Calculated values of the Young's modulus, elastic constant C33, elastic constant C11 and mean nearest-neighbour distance for 11 crystals of three elements are collected in the table. The calculations used PET-OMat-S in UPET.

| crystal | Young's modulus (GPa) | C33 (GPa) | C11 (GPa) | mean nearest-neighbour distance (Å) |
|---|---|---|---|---|
| LaNdBi2 (R-3m) | 60 | 65.0 | 78 | 3.2854 |
| Lu3Sc5Se (P-62m) | 75 | 83.0 | 86 | 3.0352 |
| Ni3Pt3Pb2 (P-4m2) | 124 | 218.6 | 203 | 2.7855 |
| LaNi3Pb2 (P6/mmm) | 88 | 173.1 | 117 | 2.7631 |
| TiTaRe2 (P4mm) | 276 | 336.8 | 387 | 2.7275 |
| Ga2AsP (R-3m) | 80 | 105.9 | 125 | 2.6015 |
| ZnNiSn2 (P-3m1) | 82 | 137.9 | 113 | 2.5874 |
| Co2NiCu (R-3m) | 211 | 337.6 | 332 | 2.4789 |
| CrAgS2 (R3m) | 75 | 152.3 | 110 | 2.4149 |
| AlFe5Si4 (P4/mmm) | 319 | 404.2 | 414 | 2.3722 |
| TiNb3N4 (P-6m2) | 484 | 710.4 | 549 | 2.2167 |

At the top of the range of mean nearest-neighbour distance is LaNdBi2 with 3.2854 Å. At the bottom is TiNb3N4 with 2.2167 Å. On the whole, the elastic constant C33 is lower where the mean nearest-neighbour distance is larger. The tendency does not hold for Ni3Pt3Pb2 and Ga2AsP: Ni3Pt3Pb2 has the larger mean nearest-neighbour distance, 2.7855 Å against 2.6015 Å, but a higher elastic constant C33, 218.6 GPa against 105.9 GPa. A second exception involves TiTaRe2 and CrAgS2. TiTaRe2 has the larger mean nearest-neighbour distance (2.7275 Å against 2.4149 Å), yet its elastic constant C33 of 336.8 GPa is higher than the 152.3 GPa found for CrAgS2.